The table lists the surface energy, density of states near the Fermi level and work function of 15 films with (010) faces, calculated with PBEsol in Quantum ESPRESSO.

| crystal | crystal structure | film | surface energy (J/m²) | DOS within 0.2 eV of the Fermi level (states/eV per atom) | work function (eV) |
|---|---|---|---|---|---|
| MgSi(010) | P-1 | 11.5 Å | 0.794 | 0.3 | 3.27 |
| AgAu3(010) | C2/m | 7.2 Å | 1.246 | 0.3 | 4.86 |
| TaWSi4(010) | Cmmm | 11.9 Å | 2.486 | 0.4 | 4.33 |
| Nb6AsP5(010) | Imm2 | 15.0 Å | 2.931 | 0.5 | 4.68 |
| NbAl2Ru3(010) | Cmmm | 19.1 Å | 2.417 | 0.5 | 4.75 |
| Al3Ni(010) | C2/m | 6.9 Å | 1.339 | 0.5 | 4.24 |
| TiO(010) | C2/m | 4.1 Å | 1.257 | 0.5 | 2.75 |
| TiWSi4(010) | Amm2 | 6.7 Å | 2.037 | 0.6 | 4.69 |
| FeSiGe(010) | Ima2 | 8.5 Å | 1.926 | 0.6 | 4.89 |
| TiWO4(010) | Cmmm | 13.7 Å | 0.851 | 0.6 | 4.80 |
| CaSb2(010) | Cmcm | 4.3 Å | 0.607 | 0.8 | 3.94 |
| Ta2WCN2(010) | Amm2 | 4.4 Å | 3.742 | 0.9 | 4.31 |
| TiNi(010) | P2_1/m | 11.9 Å | 2.418 | 1.0 | 4.36 |
| TaVH(010) | Cm | 4.8 Å | 2.864 | 1.0 | 3.69 |
| TiTa(010) | Cmmm | 9.2 Å | 2.285 | 1.8 | 4.73 |

The work function ranged from 2.75 eV for TiO(010) to 4.89 eV for FeSiGe(010). In this set of crystals, the work function varied without any apparent dependence on the surface energy. For AgAu3(010) and TiO(010), the surface energy was almost equal, 1.246 J/m² versus 1.257 J/m², while the work function was 4.86 eV for AgAu3(010) and 2.75 eV for TiO(010).